Here you will find 7 single layers, each with its work function and net spin moment per atom as calculated in VASP 6.6.1 at the LDA level. All calculations start from structures that had already been relaxed with PBE.

```
crystal     work function (eV)  net moment per atom (μB)
MnPTe3                    4.68                     0.838
MnFeP2Te6                 4.76                     0.238
FeNiS2                    4.93                     0.288
FeNi3S4                   5.12                     0.113
CrSe2                     5.64                     0.717
NbCrS4                    5.90                     0.000
InFe3Cl4O4                6.77                     1.088
```

The net spin moment per atom and the work function vary largely independently of each other across the table. The 3 crystals that contain sulfur have a mean net spin moment per atom of 0.134 μB, the others one of 0.720 μB.